### Computed band gaps of selected crystals that contain nitrogen

This table gives band gaps for 10 crystals that contain nitrogen. None of these values are measured. They come from PBE+D2 calculations carried out in Quantum ESPRESSO 7.5. Structural relaxation was done beforehand with PBE. Keep in mind that the mean atomic mass is taken from the formula and is not an outcome of the calculations.

| crystal | structure | mean atomic mass (u) | band gap (eV) |
|---|---|---|---|
| MoN | rock salt | 54.98 | 0.000 |
| MoN | P6_3/mmc | 54.98 | 0.000 |
| AlGa3In4N8 | P-4 | 50.47 | 0.515 |
| Sc5Al3N8 | P2/m | 26.11 | 0.519 |
| YAl2In3N6 | Cm | 47.61 | 0.863 |
| YGa2N3 | P-3m1 | 45.06 | 1.121 |
| ScAlIn2N4 | Cm | 44.70 | 1.207 |
| Sc2GaInN4 | P-42m | 41.31 | 1.535 |
| Si3Ge3N8 | R-3m | 29.59 | 1.655 |
| GaAlN2 | R-3m | 31.18 | 2.155 |

The band gap and the mean atomic mass tend to move in opposite directions here: a larger band gap usually comes with a lower mean atomic mass. The trend does not hold for ScAlIn2N4 and Sc5Al3N8. The band gap is 1.207 eV for ScAlIn2N4 and 0.519 eV for Sc5Al3N8, while the mean atomic mass is 44.70 u and 26.11 u respectively, so the mean atomic mass of ScAlIn2N4 is higher. AlGa3In4N8 and Sc5Al3N8 have nearly the same band gap (0.515 eV and 0.519 eV) but clearly different mean atomic masses: 50.47 u and 26.11 u. The 4 crystals that contain gallium have a mean band gap of 1.331 eV, compared with 0.707 eV for the others.